Below are 7 crystals of space group Im-3m that contain bromine. Their effective electron mass, lattice parameter a and effective hole mass were computed at the r2SCAN level with VASP. The calculations do not produce the mean atomic mass. That value is fixed by the composition of each crystal.

| crystal | electron mass (mₑ) | a (Å) | hole mass (mₑ) | mean atomic mass (u) |
|---|---|---|---|---|
| Cs4Sn3PbBr12 | 0.16 | 11.7111 | 0.1 | 102.7 |
| Cs4SnPb3Br12 | 0.21 | 11.8202 | 0.1 | 111.5 |
| Cs4GePb3Br12 | 0.21 | 11.6839 | 0.2 | 109.2 |
| CsRb3Pb4Br12 | 0.22 | 11.8475 | 0.2 | 108.8 |
| Cs3RbPb4Br12 | 0.23 | 11.8641 | 0.2 | 113.6 |
| Cs4CaPb3Br12 | 0.30 | 11.7760 | 0.3 | 107.6 |
| Cs4Cd3PbBr12 | 0.54 | 11.2769 | 0.6 | 101.7 |

Next we compare the mean atomic mass with the lattice parameter a. Crystals with a higher mean atomic mass mostly have a larger lattice parameter a as well. An example against the trend is Cs4GePb3Br12 compared with Cs4CaPb3Br12. With 109.2 u against 107.6 u, Cs4GePb3Br12 has the higher mean atomic mass. Its lattice parameter a, however, is smaller: 11.6839 Å against 11.7760 Å. The lattice parameter a ranges from 11.2769 Å for Cs4Cd3PbBr12 to 11.8641 Å for Cs3RbPb4Br12. So Cs3RbPb4Br12 has the largest value, and Cs4Cd3PbBr12 has the smallest.